Computed minimum optical phonon frequency, maximum zone-centre phonon frequency without LO shift and band gap of crystals that contain sulfur

Below are 12 crystals that contain sulfur with their minimum optical phonon frequency, maximum zone-centre phonon frequency without LO shift and band gap. All values are calculated: revPBE, run in SIESTA.

| crystal | min. optical phonon at Γ (cm⁻¹) | max. phonon at Γ, no LO shift (cm⁻¹) | band gap (eV) |
|---|---|---|---|
| Mg2SeS (Pmn2_1) | 69.97 | 333 | 2.6 |
| MgZnS2 (P3m1) | 83.96 | 347 | 2.5 |
| CaCdSeS (Pmm2) | 48.87 | 265 | 1.8 |
| CdZnS2 (P3m1) | 52.95 | 299 | 1.5 |
| Zn2SeS (Pmn2_1) | 69.73 | 290 | 1.5 |
| NaBiS2 (R-3m) | 87.27 | 242 | 1.5 |
| ZrZnCu2S4 (I-4) | 66.70 | 350 | 1.1 |
| TlBiS2 (R-3m) | 35.50 | 230 | 0.7 |
| NaNbS2 (P6_3/mmc) | 50.75 | 399 | 0.6 |
| AgBiS2 (R-3m) | 59.98 | 235 | 0.6 |
| ZnHgS2 (P3m1) | 43.07 | 297 | 0.6 |
| Co2NiS4 (C2/m) | 127.16 | 370 | 0.0 |

The band gap does not track the minimum optical phonon frequency here, as far as I can see.